## Band gaps of crystals that contain magnesium

The table below gives the band gaps of 15 crystals that contain magnesium, calculated with LDA in GPAW. The crystal structures had been relaxed with HSE06 before these calculations. The mean atomic mass comes from the formula of each crystal rather than from the calculations.

| crystal | structure | mean atomic mass (u) | band gap (eV) |
|---|---|---|---|
| MgGa2SiAs4 | I-4 | 61.44 | 0.39 |
| Ca3Mg5C16 | Fmmm | 18.08 | 1.79 |
| Ca7MgC16 | Fmmm | 20.71 | 1.77 |
| MgGeN2 | R-3m | 31.24 | 0.34 |
| MgInAgSe3 | Cm | 80.65 | 0.00 |
| Mg4ZnHgAs4 | P3m1 | 66.29 | 0.00 |
| BaMgF4 | Cmc2_1 | 39.60 | 6.65 |
| MgGa2SiAs4 | Ama2 | 61.44 | 0.00 |
| MgSiP2 | I-42d | 28.58 | 1.20 |
| Mg2GeSnO6 | C2/m | 33.59 | 2.44 |
| MgGa2SiAs4 | I-42m | 61.44 | 0.61 |
| MgGeO3 | Cmcm | 28.99 | 2.80 |
| Mg2PN3 | Cmc2_1 | 20.27 | 3.76 |
| Mg5TeSe4 | I4/m | 56.50 | 1.32 |
| Mg2HgAs2 | P3m1 | 79.81 | 0.00 |

The 5 crystals that contain arsenic have a mean band gap of 0.20 eV, while the others have a mean of 2.21 eV. As a rule, the band gap is smaller where the mean atomic mass is higher, though the trend is not strict. One exception is BaMgF4. Its mean atomic mass of 39.60 u is higher than the 20.71 u of Ca7MgC16, but its band gap, 6.65 eV, is larger than that of Ca7MgC16, 1.77 eV. The same kind of exception appears for Mg2GeSnO6 and MgSiP2. Of the two, Mg2GeSnO6 has the higher mean atomic mass, 33.59 u against 28.58 u, but its band gap is larger: 2.44 eV against 1.20 eV for MgSiP2.